**Computed band gap and static permittivity across crystals with the antifluorite structure**

Calculations with PBE in VASP provided the band gap and static permittivity of 15 crystals with the antifluorite structure, which are summarized in the table below.

| crystal | band gap (eV) | static relative permittivity |
|---|---|---|
| Li2O | 5.0 | 7.6 |
| Li2S | 3.4 | 7.7 |
| Li2Se | 3.0 | 8.2 |
| Li2Te | 2.5 | 8.6 |
| Na2S | 2.5 | 7.0 |
| K2S | 2.3 | 6.4 |
| K2Te | 2.1 | 6.3 |
| K2Se | 2.1 | 6.4 |
| Na2Te | 2.0 | 7.8 |
| Na2Se | 2.0 | 7.3 |
| Rb2S | 2.0 | 6.6 |
| Cs2S | 1.9 | 7.6 |
| Na2O | 1.9 | 7.6 |
| Cs2Te | 1.8 | 6.5 |
| K2O | 1.7 | 9.3 |

In this table, the static permittivity and the band gap show no clear relation to each other.